Mean nearest-neighbour distance, formation energy and density of crystals of three elements

Here are 17 crystals of three elements with their mean nearest-neighbour distance, formation energy and density. The values were calculated with PET-OMat-S, using UPET. The mean atomic mass is fixed by the formula, so it is not something the calculations produced.

| crystal | mean atomic mass (u) | mean nearest-neighbour distance (Å) | formation energy (eV/atom) | density (g/cm³) |
|---|---|---|---|---|
| Ta2Ag3W3 (R-3m) | 154.6 | 2.80 | 0.74 | 15.1 |
| CeCuBi (half-Heusler) | 137.5 | 2.93 | -0.40 | 8.8 |
| Hg2SeS (P3m1) | 128.1 | 2.63 | -0.15 | 7.4 |
| Mn2Ni3Pt3 (Pmmm) | 108.9 | 2.60 | -0.28 | 13.7 |
| Hf4CN2 (Cccm) | 107.7 | 2.24 | -1.37 | 13.2 |
| LaPd2Si (R-3m) | 95.0 | 2.69 | -0.84 | 7.7 |
| Cu5Pd4Sn3 (P3m1) | 91.6 | 2.70 | -0.25 | 9.8 |
| Al2InSb3 (I-4m2) | 89.0 | 2.73 | -0.12 | 4.6 |
| SnAs2Se4 (I-4m2) | 83.5 | 2.70 | -0.08 | 5.5 |
| AlWN2 (Imm2) | 59.7 | 2.12 | -0.39 | 10.3 |
| Si5GeSn2 (Pm) | 56.3 | 2.42 | 0.09 | 3.9 |
| Al2Ni3Cu3 (P-4m2) | 52.6 | 2.51 | -0.35 | 7.4 |
| ZrVSi2 (Pmmm) | 49.6 | 2.65 | -0.34 | 5.3 |
| ZrVSi2 (Pmn2_1) | 49.6 | 2.51 | -0.64 | 5.3 |
| HfTi3Si8 (C222) | 45.6 | 2.56 | -0.52 | 5.1 |
| TiFeB2 (Pmn2_1) | 31.3 | 2.00 | -0.63 | 5.7 |
| MgCN2 (R-3m) | 16.1 | 1.48 | -0.71 | 2.4 |

- Ta2Ag3W3 has the highest density in the table, at 15.1 g/cm³. The lowest density belongs to MgCN2, at 2.4 g/cm³.
- The mean atomic mass and the density mostly move together in this table, with a higher mean atomic mass usually meaning a higher density.
- The tendency does not hold for Al2InSb3 and TiFeB2. Although Al2InSb3 has a higher mean atomic mass (89.0 u against 31.3 u), its density (4.6 g/cm³) is lower than that of TiFeB2 (5.7 g/cm³).
- It may look odd that Al2InSb3 is less dense than TiFeB2 when its atoms are heavier. The explanation is that they take up more room, 32.2 Å³ per atom against 9.2 Å³. Density is mean atomic mass over volume per atom, so the extra volume more than makes up for the extra mass.
- Among the 5 crystals that contain silicon, the density averages 5.5 g/cm³, while the other crystals average 8.7 g/cm³.